For 6 crystals that contain sodium, the table gives the band gap, effective electron mass and mean nearest-neighbour distance as calculated with PBE+D4 in VASP. Mean atomic masses are taken from the formulas, not from the calculations.

| crystal | mean atomic mass (u) | band gap (eV) | electron mass (mₑ) | mean nearest-neighbour distance (Å) |
|---|---|---|---|---|
| Na6S2ClO8F (Fm-3m) | 21.4 | 4.89 | 0.5 | 1.8611 |
| Na6Se2ClO8F (Fm-3m) | 26.6 | 3.80 | 0.6 | 1.9825 |
| NaAlTe2 (I4/mcm) | 76.3 | 1.23 | 0.3 | 2.8361 |
| Na6Te2ClO8F (Fm-3m) | 32.0 | 2.82 | 0.6 | 2.0865 |
| Na2Sr6BiSbO12 (R-3) | 49.7 | 2.01 | 0.6 | 2.2212 |
| NaInO2 (R-3m) | 42.5 | 2.00 | 0.3 | 2.2803 |

The band gap ranges from 1.23 eV for NaAlTe2 to 4.89 eV for Na6S2ClO8F. The ranking by band gap is exactly the reverse of the ranking by mean nearest-neighbour distance. Crystals that contain chlorine (3 in the table) average 3.84 eV in band gap, the others 1.75 eV.